**Volumes per atom for crystals that contain beryllium: calculated values**

The table below gives the volumes per atom of 14 crystals that contain beryllium, as calculated with PBE in VASP 6.6.1. The mean atomic mass is listed for reference. It follows from the formula and is not a result of the calculations.

```
crystal   structure  volume per atom (Å³)  mean atomic mass (u)
Be4S             Cm                  11.2                 13.62
LiBe3        P4/mmm                   9.1                  8.49
BeTeS4          I-4                  24.7                 44.14
CsBe3Ag      P4/mmm                  27.4                 53.56
La2BeSe4        R3m                  45.1                 86.10
Be3Al2         Cmmm                  15.7                 16.20
BeSb        WC type                  19.8                 65.39
BeS        P4_2/ncm                  17.0                 20.54
Be2Si      I4_1/amd                  11.2                 15.37
Y2Be2N         Immm                  15.4                 41.97
BeSe3      P6_3/mmc                  23.3                 61.48
Be3Br            P1                  15.4                 26.74
Be3Te2S        C2/m                  20.8                 52.38
BeS        wurtzite                  14.5                 20.54
```

- The volume per atom is largest for La2BeSe4 (45.1 Å³) and smallest for LiBe3 (9.1 Å³).
- A tendency can be seen for the mean atomic mass to be higher where the volume per atom is larger.
- Against this tendency, BeTeS4 has a larger volume per atom than BeSb (24.7 Å³ against 19.8 Å³) and still a lower mean atomic mass (44.14 u against 65.39 u).
- BeS (P4_2/ncm) and Y2Be2N also depart from the tendency. Of the two, the larger volume per atom belongs to BeS (P4_2/ncm) (17.0 Å³ versus 15.4 Å³), whereas the mean atomic mass of BeS (P4_2/ncm), 20.54 u, is lower than the 41.97 u of Y2Be2N.

Volumes calculated with PBE are usually slightly larger than measured ones, so the densities come out slightly too low.